Data on crystals that contain silver: elastic constant C33, minimum optical phonon frequency, volume per atom and elastic constant C12

Listed here are 12 crystals that contain silver together with their elastic constant C33, minimum optical phonon frequency, volume per atom and elastic constant C12, which were computed with PET-MAD-S 1.6 using UPET.

| crystal | structure | C33 (GPa) | min. optical phonon at Γ (cm⁻¹) | volume per atom (Å³) | C12 (GPa) |
|---|---|---|---|---|---|
| AgHF2 | R-3m | 89 | 114.2 | 13.8 | 39.37 |
| Sc2AgSiN4 | P-6m2 | 298 | 98.1 | 12.4 | 190.56 |
| TiAl2Ag | P-6m2 | 194 | 82.2 | 16.3 | 65.07 |
| AlCu2Ag | R-3m | 237 | 73.1 | 13.6 | 88.32 |
| InAgAu3 | P3m1 | 133 | 45.4 | 20.6 | 100.08 |
| InAg2Sn | P-6m2 | 102 | 40.8 | 21.3 | 54.98 |
| TiAgIrRu | P3m1 | 276 | 29.8 | 15.1 | 133.11 |
| LiAg4Sb2 | R-3m | 52 | 28.1 | 20.4 | 55.74 |
| In3AgSb2Te2 | P-4m2 | 53 | 26.6 | 34.5 | 22.43 |
| LuAgSeS | I4_1md | 94 | 26.0 | 22.2 | 47.27 |
| Rb5AgSe3 | P-62m | 17 | 14.8 | 40.8 | 20.57 |
| Ag4AsCl | R-3m | 38 | −27.5 | 20.2 | 43.00 |

The minimum optical phonon frequency is highest for AgHF2, at 114.2 cm⁻¹, and lowest for Ag4AsCl, at −27.5 cm⁻¹. There is a general tendency for the volume per atom to be smaller in crystals whose minimum optical phonon frequency is higher. InAg2Sn and Ag4AsCl go against this: InAg2Sn has the higher minimum optical phonon frequency of the two (40.8 cm⁻¹ against −27.5 cm⁻¹), yet its volume per atom is larger (21.3 Å³ against 20.2 Å³).

Any phonon frequency below zero in this table is an imaginary one, and it follows that the structure in question is not stable in its present form.